For 8 crystals that contain indium, we calculated the effective electron mass, elastic constant C33 and volume per atom with r2SCAN+rVV10, using the unnamed code, and gathered the results in the table. Mean atomic masses need no calculations of this kind, since the formula fixes them.

| crystal | structure | electron mass (mₑ) | C33 (GPa) | mean atomic mass (u) | volume per atom (Å³) |
|---|---|---|---|---|---|
| YIn2N3 | P-3m1 | 0.2 | 335.21 | 60.1 | 13.2 |
| AlGa2In2P5 | I-4m2 | 0.4 | 124.14 | 55.1 | 22.2 |
| Ga2In3P5 | I-4m2 | 0.1 | 116.52 | 63.9 | 23.2 |
| GaInS2 | P6_3mc | 0.2 | 37.42 | 62.2 | 23.9 |
| GaInSe2 | P6_3mc | 0.1 | 34.97 | 85.6 | 27.0 |
| Ga3InTeSe3 | P3m1 | 0.1 | 33.88 | 86.1 | 27.2 |
| InSe | P6_3/mmc | 0.1 | 34.79 | 96.9 | 29.6 |
| InTe | P6_3/mmc | 0.3 | 30.09 | 121.2 | 35.9 |

Of all the crystals here, YIn2N3 has the highest elastic constant C33 (335.21 GPa) and InTe the lowest (30.09 GPa). The volume per atom generally moves against the elastic constant C33. Crystals with a higher elastic constant C33 mostly show a smaller volume per atom, even if not all of them do. The trend does not hold for InSe and Ga3InTeSe3. With 34.79 GPa against 33.88 GPa, InSe is the one whose elastic constant C33 is higher, but its volume per atom is larger (29.6 Å³ against 27.2 Å³). The 3 crystals that contain selenium have a mean elastic constant C33 of 34.55 GPa, compared with 128.68 GPa for the rest.